# Crystals that contain zinc compared by longitudinal speed of sound, bulk modulus and mean nearest-neighbour distance

The table lists 9 crystals that contain zinc with their longitudinal speed of sound, bulk modulus and mean nearest-neighbour distance. We calculate all values with SevenNet-l3i5 in SevenNet 0.13.0.

| crystal | structure | longitudinal speed of sound (km/s) | bulk modulus (GPa) | mean nearest-neighbour distance (Å) |
|---|---|---|---|---|
| ZnAlW2 | P4/mmm | 4.567 | 205.28 | 2.738 |
| MgZnSi2O6 | P2/m | 7.287 | 157.10 | 1.776 |
| Mg3ZnO4 | Pm-3m | 8.023 | 153.68 | 2.139 |
| HfZn2SiO6 | R3 | 5.081 | 134.17 | 1.893 |
| VZn3 | Cu3Au type | 5.106 | 131.21 | 2.710 |
| HfZnO3 | Cm | 4.329 | 90.63 | 1.987 |
| Lu4Zn2CuIr | R-3m | 3.236 | 83.59 | 2.939 |
| MgZn13 | Fm-3c | 3.635 | 67.81 | 2.623 |
| Zn4TeSeS2 | Pm | 4.236 | 57.34 | 2.428 |

The longitudinal speed of sound and the bulk modulus tend to rise together. A higher longitudinal speed of sound usually goes with a higher bulk modulus. An exception is Mg3ZnO4 against ZnAlW2: Mg3ZnO4 has the higher longitudinal speed of sound of the two (8.023 km/s against 4.567 km/s), yet its bulk modulus of 153.68 GPa is lower than that of ZnAlW2 (205.28 GPa). Zn4TeSeS2 shows the lowest bulk modulus, 57.34 GPa. ZnAlW2 shows the highest, 205.28 GPa.